# Crystals with the rock-salt structure and their calculated maximum zone-centre phonon frequency without LO shift, lattice parameter a and density

Calculated values of the maximum zone-centre phonon frequency without LO shift, lattice parameter a and density for 18 crystals with the rock-salt structure are summarized below. The calculations used MACE-MPA-0 as implemented in MACE 0.3.16. The mean atomic mass is given for reference and follows from the formula, not from the calculations.

```json
[
  {"crystal": "LiH", "max. phonon at Γ, no LO shift (cm⁻¹)": 666.3, "mean atomic mass (u)": 4.0, "a (Å)": 3.997, "density (g/cm³)": 0.83},
  {"crystal": "TaN", "max. phonon at Γ, no LO shift (cm⁻¹)": 266.2, "mean atomic mass (u)": 97.5, "a (Å)": 4.448, "density (g/cm³)": 14.72},
  {"crystal": "NbC", "max. phonon at Γ, no LO shift (cm⁻¹)": 429.4, "mean atomic mass (u)": 52.5, "a (Å)": 4.502, "density (g/cm³)": 7.64},
  {"crystal": "ScN", "max. phonon at Γ, no LO shift (cm⁻¹)": 287.8, "mean atomic mass (u)": 29.5, "a (Å)": 4.516, "density (g/cm³)": 4.25},
  {"crystal": "HfO", "max. phonon at Γ, no LO shift (cm⁻¹)": 332.0, "mean atomic mass (u)": 97.2, "a (Å)": 4.524, "density (g/cm³)": 13.96},
  {"crystal": "NbP", "max. phonon at Γ, no LO shift (cm⁻¹)": 256.5, "mean atomic mass (u)": 61.9, "a (Å)": 4.954, "density (g/cm³)": 6.77},
  {"crystal": "ScS", "max. phonon at Γ, no LO shift (cm⁻¹)": 283.2, "mean atomic mass (u)": 38.5, "a (Å)": 5.204, "density (g/cm³)": 3.63},
  {"crystal": "HfGe", "max. phonon at Γ, no LO shift (cm⁻¹)": 162.1, "mean atomic mass (u)": 125.6, "a (Å)": 5.418, "density (g/cm³)": 10.49},
  {"crystal": "ScAs", "max. phonon at Γ, no LO shift (cm⁻¹)": 221.3, "mean atomic mass (u)": 59.9, "a (Å)": 5.491, "density (g/cm³)": 4.81},
  {"crystal": "SnP", "max. phonon at Γ, no LO shift (cm⁻¹)": 118.2, "mean atomic mass (u)": 74.8, "a (Å)": 5.552, "density (g/cm³)": 5.81},
  {"crystal": "KH", "max. phonon at Γ, no LO shift (cm⁻¹)": 483.3, "mean atomic mass (u)": 20.1, "a (Å)": 5.654, "density (g/cm³)": 1.47},
  {"crystal": "LaS", "max. phonon at Γ, no LO shift (cm⁻¹)": 226.2, "mean atomic mass (u)": 85.5, "a (Å)": 5.878, "density (g/cm³)": 5.59},
  {"crystal": "LaP", "max. phonon at Γ, no LO shift (cm⁻¹)": 157.7, "mean atomic mass (u)": 84.9, "a (Å)": 6.057, "density (g/cm³)": 5.08},
  {"crystal": "LuBi", "max. phonon at Γ, no LO shift (cm⁻¹)": 112.2, "mean atomic mass (u)": 192.0, "a (Å)": 6.208, "density (g/cm³)": 10.66},
  {"crystal": "YSb", "max. phonon at Γ, no LO shift (cm⁻¹)": 144.6, "mean atomic mass (u)": 105.3, "a (Å)": 6.219, "density (g/cm³)": 5.82},
  {"crystal": "SmBi", "max. phonon at Γ, no LO shift (cm⁻¹)": 109.6, "mean atomic mass (u)": 179.7, "a (Å)": 6.446, "density (g/cm³)": 8.91},
  {"crystal": "BaS", "max. phonon at Γ, no LO shift (cm⁻¹)": 138.9, "mean atomic mass (u)": 84.7, "a (Å)": 6.463, "density (g/cm³)": 4.17},
  {"crystal": "SrTe", "max. phonon at Γ, no LO shift (cm⁻¹)": 109.8, "mean atomic mass (u)": 107.6, "a (Å)": 6.716, "density (g/cm³)": 4.72}
]
```

Among these crystals, TaN has the highest density, 14.72 g/cm³, and LiH the lowest, 0.83 g/cm³. Crystals with a higher density tend to have a higher mean atomic mass as well, although the trend is not strict. An example that departs from the trend is NbC. Its density of 7.64 g/cm³ lies above the 4.72 g/cm³ of SrTe, yet its mean atomic mass is lower: 52.5 u against 107.6 u. Density is the mean atomic mass divided by the volume per atom. Compared with NbC, SrTe has the heavier atoms but also the larger volume per atom, 37.9 Å³ against 11.4 Å³. The larger volume is what makes SrTe the less dense crystal.